For 7 crystals of four elements, the table gives the volume per atom, refractive index and band gap as calculated with PBEsol in the unnamed plane-wave code.

```
crystal      structure  volume per atom (Å³)  long-wavelength refractive index  band gap (eV)
MgHfAl2O6           R3                 9.722                              1.95          5.125
Ba2HfTiO6        Fm-3m                13.387                              2.36          2.487
Ba2ZrPbO6         I4/m                14.997                              2.30          2.214
AlIn2B3N6         P31m                 9.610                              2.54          1.973
Ba3SrCaO5           Cm                18.527                              2.05          2.265
Zn3Be2CdTe6         P1                26.707                              2.92          1.656
Na3LiNb4O12         C2                13.467                              1.98          3.761
```

Of all the crystals listed, Zn3Be2CdTe6 has the highest refractive index (2.92) and MgHfAl2O6 the lowest (1.95). On the whole, the refractive index is lower where the band gap is larger. Ba2HfTiO6 goes against this tendency. Its band gap is larger than that of Ba2ZrPbO6 (2.487 eV against 2.214 eV), yet its refractive index, 2.36, is higher than the 2.30 of Ba2ZrPbO6.